Calculated density, formation energy and lattice parameter a of crystals of space group P-4m2 that contain iridium

For 9 crystals of space group P-4m2 that contain iridium, the density, formation energy and lattice parameter a were calculated with PBEsol, using VASP 6.6.1. The values are given in the table below. The mean atomic mass is included for reference. It is obtained from the formula, not from the calculations.

| crystal | density (g/cm³) | mean atomic mass (u) | formation energy (eV/atom) | a (Å) |
|---|---|---|---|---|
| V2Cu3Ir3 | 14.12 | 109 | -0.13 | 3.6811 |
| MnFeNi3Ir3 | 14.85 | 108 | -0.08 | 3.6310 |
| La2CuIrSb4 | 8.68 | 128 | -0.70 | 4.4395 |
| Mn2Au3Ir3 | 17.86 | 160 | 0.09 | 3.9009 |
| FeNi3PtIr3 | 16.64 | 125 | -0.01 | 3.7187 |
| TiCo3Ir3Mo | 14.62 | 112 | -0.36 | 3.7115 |
| NiPd2IrGe2 | 11.80 | 102 | -0.42 | 3.6726 |
| Nb2Co3Ir3 | 14.77 | 117 | -0.42 | 3.7464 |
| Y2MnIrPb2 | 10.19 | 140 | -0.31 | 4.4045 |

As a rule, the crystals with the higher mean atomic mass are also those with the larger lattice parameter a. Mn2Au3Ir3 and La2CuIrSb4 run against this tendency. Although Mn2Au3Ir3 has the higher mean atomic mass (160 u, compared with 128 u for La2CuIrSb4), its lattice parameter a of 3.9009 Å is smaller than the 4.4395 Å of La2CuIrSb4. The 3 crystals that contain nickel have a mean lattice parameter a of 3.6741 Å, the others one of 3.9806 Å. Of the crystals listed, La2CuIrSb4 has the largest lattice parameter a, at 4.4395 Å, and MnFeNi3Ir3 the smallest, at 3.6310 Å.